# Isotopically pure lattice thermal conductivity at 300 K, longitudinal speed of sound and maximum zone-centre phonon frequency without LO shift of crystals of space group Imm2: Calculated Values

Calculated with PET-OMat-S in UPET, the isotopically pure lattice thermal conductivity at 300 K, longitudinal speed of sound and maximum zone-centre phonon frequency without LO shift of 14 crystals of space group Imm2 are collected in the table below. Whether every one of these crystals can be made is not settled by such calculations. Some are known only on paper.

```json
[
  {"crystal": "In2Se2S", "lattice thermal conductivity at 300 K, single isotopes (W/(m K))": 2.46, "longitudinal speed of sound (km/s)": 2.760, "max. phonon at Γ, no LO shift (cm⁻¹)": 326.36},
  {"crystal": "CdHg2S3", "lattice thermal conductivity at 300 K, single isotopes (W/(m K))": 1.28, "longitudinal speed of sound (km/s)": 3.402, "max. phonon at Γ, no LO shift (cm⁻¹)": 267.81},
  {"crystal": "Ga2Se2S", "lattice thermal conductivity at 300 K, single isotopes (W/(m K))": 7.63, "longitudinal speed of sound (km/s)": 3.486, "max. phonon at Γ, no LO shift (cm⁻¹)": 366.32},
  {"crystal": "Cd3TeSeS", "lattice thermal conductivity at 300 K, single isotopes (W/(m K))": 4.30, "longitudinal speed of sound (km/s)": 3.491, "max. phonon at Γ, no LO shift (cm⁻¹)": 231.66},
  {"crystal": "MgHg2S3", "lattice thermal conductivity at 300 K, single isotopes (W/(m K))": 1.37, "longitudinal speed of sound (km/s)": 3.630, "max. phonon at Γ, no LO shift (cm⁻¹)": 328.36},
  {"crystal": "In3Sb2P", "lattice thermal conductivity at 300 K, single isotopes (W/(m K))": 8.76, "longitudinal speed of sound (km/s)": 3.741, "max. phonon at Γ, no LO shift (cm⁻¹)": 285.19},
  {"crystal": "Al2Se2S", "lattice thermal conductivity at 300 K, single isotopes (W/(m K))": 9.50, "longitudinal speed of sound (km/s)": 3.805, "max. phonon at Γ, no LO shift (cm⁻¹)": 471.48},
  {"crystal": "GaIn4Sb2P3", "lattice thermal conductivity at 300 K, single isotopes (W/(m K))": 7.95, "longitudinal speed of sound (km/s)": 4.118, "max. phonon at Γ, no LO shift (cm⁻¹)": 295.26},
  {"crystal": "Zn3TeSeS", "lattice thermal conductivity at 300 K, single isotopes (W/(m K))": 9.42, "longitudinal speed of sound (km/s)": 4.240, "max. phonon at Γ, no LO shift (cm⁻¹)": 265.70},
  {"crystal": "AlGa2Sb2As", "lattice thermal conductivity at 300 K, single isotopes (W/(m K))": 20.81, "longitudinal speed of sound (km/s)": 4.353, "max. phonon at Γ, no LO shift (cm⁻¹)": 311.75},
  {"crystal": "GaIn4As2P3", "lattice thermal conductivity at 300 K, single isotopes (W/(m K))": 17.20, "longitudinal speed of sound (km/s)": 4.483, "max. phonon at Γ, no LO shift (cm⁻¹)": 315.41},
  {"crystal": "AlGa2AsP2", "lattice thermal conductivity at 300 K, single isotopes (W/(m K))": 35.26, "longitudinal speed of sound (km/s)": 5.858, "max. phonon at Γ, no LO shift (cm⁻¹)": 416.71},
  {"crystal": "Al3AsPN", "lattice thermal conductivity at 300 K, single isotopes (W/(m K))": 21.46, "longitudinal speed of sound (km/s)": 7.239, "max. phonon at Γ, no LO shift (cm⁻¹)": 502.96},
  {"crystal": "Al3P2N", "lattice thermal conductivity at 300 K, single isotopes (W/(m K))": 39.35, "longitudinal speed of sound (km/s)": 8.252, "max. phonon at Γ, no LO shift (cm⁻¹)": 638.87}
]
```

The highest isotopically pure lattice thermal conductivity at 300 K in the table belongs to Al3P2N, at 39.35 W/(m K), and the lowest to CdHg2S3, at 1.28 W/(m K). Crystals with a higher longitudinal speed of sound mostly have a higher isotopically pure lattice thermal conductivity at 300 K as well. Compare MgHg2S3 with Ga2Se2S: the longitudinal speed of sound is 3.630 km/s against 3.486 km/s, while the isotopically pure lattice thermal conductivity at 300 K is 1.37 W/(m K) against 7.63 W/(m K), so MgHg2S3 has the lower isotopically pure lattice thermal conductivity at 300 K despite the higher longitudinal speed of sound. Down the group, the isotopically pure lattice thermal conductivity at 300 K falls without a break: Al2Se2S 9.50 W/(m K), Ga2Se2S 7.63 W/(m K), In2Se2S 2.46 W/(m K). The 5 crystals that contain aluminium have a mean isotopically pure lattice thermal conductivity at 300 K of 25.28 W/(m K), the others one of 6.71 W/(m K).